# Calculated volume per atom and density of crystals of space group I4_1md

We look at the volume per atom and density of 10 crystals of space group I4_1md. The numbers are calculated, not measured. The method is PBEsol, and the program is VASP 6.6.1. Mean atomic mass needs no calculation of the crystal. The formula fixes it.

| crystal | volume per atom (Å³) | density (g/cm³) | mean atomic mass (u) |
|---|---|---|---|
| LaNiSi | 19.724 | 6.33 | 75.23 |
| WSnO4 | 12.406 | 8.18 | 61.09 |
| NbAs | 17.149 | 8.13 | 83.91 |
| PtH4 | 7.737 | 8.55 | 39.82 |
| TiMoSi | 15.803 | 6.02 | 57.30 |
| TaMoO4 | 11.316 | 8.34 | 56.82 |
| WGeO4 | 10.791 | 8.22 | 53.41 |
| WSiO4 | 9.435 | 8.09 | 45.99 |
| YAgSeO | 18.629 | 6.50 | 72.94 |
| ZrTaO4 | 12.248 | 7.60 | 56.03 |

The range of the volume per atom runs from 7.737 Å³ for PtH4 to 19.724 Å³ for LaNiSi. A larger volume per atom usually means a higher mean atomic mass in this table. The link is a tendency, not an exact one. LaNiSi and NbAs do not fit the tendency. LaNiSi has a larger volume per atom (19.724 Å³, against 17.149 Å³ for NbAs). Its mean atomic mass is lower all the same (75.23 u, against 83.91 u). In WSiO4 9.435 Å³, WGeO4 10.791 Å³, WSnO4 12.406 Å³, one element moves down its group. At each step the volume per atom increases. The 3 crystals that contain tungsten have a mean volume per atom of 10.877 Å³. The others have a mean of 14.658 Å³.